The table below lists the calculated distance to the site's neighbours and maximum gap near the Fermi level of 9 germanium-doped crystals that contain oxygen. All values were obtained with r2SCAN in VASP 6.6.1.

| crystal | crystal structure | defect | mean distance to neighbours (Å) | max. gap near the Fermi level (eV) |
|---|---|---|---|---|
| La2O3 | P-3m1 | Ge-doped, cell of 30 atoms | 2.976 | 1.0 |
| LuAl2BiO6 | R3 | Ge-doped, cell of 40 atoms | 2.161 | 1.9 |
| TaVO5 | P4/nmm | Ge-doped, cell of 28 atoms | 1.740 | 2.4 |
| Al2O3 | C2/m | Ge-doped, cell of 30 atoms | 2.083 | 3.0 |
| ScGa2InO6 | R3 | Ge-doped, cell of 40 atoms | 1.998 | 3.0 |
| ZnN2O6 | Pa-3 | Ge-doped, cell of 36 atoms | 1.688 | 3.4 |
| BPO4 | I-4 | Ge-doped, cell of 30 atoms | 1.904 | 3.8 |
| LaScAl2O6 | Imm2 | Ge-doped, cell of 40 atoms | 1.895 | 4.1 |
| KAlSiO4 | P31c | Ge-doped, cell of 42 atoms | 1.739 | 5.0 |

- The largest maximum gap near the Fermi level in the table belongs to Ge-doped KAlSiO4 (5.0 eV), and the smallest belongs to Ge-doped La2O3 (1.0 eV).
- There is a broad tendency for the maximum gap near the Fermi level to be smaller in crystals whose distance to the site's neighbours is larger.
- Compare Ge-doped BPO4 with Ge-doped TaVO5. The distance to the site's neighbours is larger for Ge-doped BPO4 (1.904 Å against 1.740 Å), but the maximum gap near the Fermi level of Ge-doped BPO4 is larger (3.8 eV against 2.4 eV).